In this round I calculated density of states near the Fermi level, density and mean nearest-neighbour distance for 7 crystals of space group R-3m using SIESTA with PBEsol, and I list the values here. I list the mean atomic mass for reference. It comes from the chemical formula, not from the calculations.

| crystal | mean atomic mass (u) | DOS within 0.2 eV of the Fermi level (states/eV per atom) | density (g/cm³) | mean nearest-neighbour distance (Å) |
|---|---|---|---|---|
| Li4InAgSn2 | 60.98 | 0.313 | 5.71 | 2.7770 |
| ZrCrN2 | 42.81 | 0.214 | 7.04 | 2.1342 |
| Cd4SnSe3S2 | 86.94 | 0.117 | 6.52 | 2.7783 |
| Hf2Ti3N5 | 57.06 | 0.376 | 9.24 | 2.1588 |
| Tl4As3 | 148.90 | 0.557 | 9.55 | 2.8958 |
| Tl2Ni3S2 | 92.71 | 0.642 | 9.32 | 2.3270 |
| Pd5Pt3 | 139.67 | 1.998 | 15.87 | 2.7426 |

I see a general tendency for a higher density to go with a higher density of states near the Fermi level. The trend fails for ZrCrN2 and Li4InAgSn2. ZrCrN2 leads in density, 7.04 g/cm³ to 5.71 g/cm³, and yet its density of states near the Fermi level of 0.214 states/eV per atom is lower than the 0.313 states/eV per atom of Li4InAgSn2. Of the crystals in the table, Pd5Pt3 has the highest density of states near the Fermi level (1.998 states/eV per atom) and Cd4SnSe3S2 the lowest density of states near the Fermi level (0.117 states/eV per atom).